# Elemental crystals: volume per atom and density

For each of 8 elemental crystals, volume per atom and density are given. These were obtained with HCTH407, run in ABACUS 3.10.1.

| crystal | volume per atom (Å³) | density (g/cm³) |
|---|---|---|
| Mo (bcc) | 15.28 | 10.43 |
| Sn (diamond) | 38.52 | 5.12 |
| K (bcc) | 78.52 | 0.83 |
| Li (bcc) | 20.81 | 0.55 |
| W (bcc) | 15.52 | 19.67 |
| Nb (bcc) | 17.65 | 8.74 |
| Pd (fcc) | 15.34 | 11.52 |
| Na (bcc) | 39.26 | 0.97 |

Of all entries, W has the highest density (19.67 g/cm³) and Li the lowest (0.55 g/cm³). A larger volume per atom mostly goes with a lower density here. The trend is not followed by W and Mo. The volume per atom of W is larger (15.52 Å³, against 15.28 Å³ for Mo), while the density of W, at 19.67 g/cm³, is higher than the 10.43 g/cm³ of Mo. W has the larger volume per atom but is still denser than Mo. Its atoms are heavier on average (183.8 u against 96.0 u), and density is mean atomic mass over volume per atom. That explains the difference. With almost equal volume per atom, 15.28 Å³ for Mo and 15.52 Å³ for W, the two still differ clearly in density (10.43 g/cm³ and 19.67 g/cm³).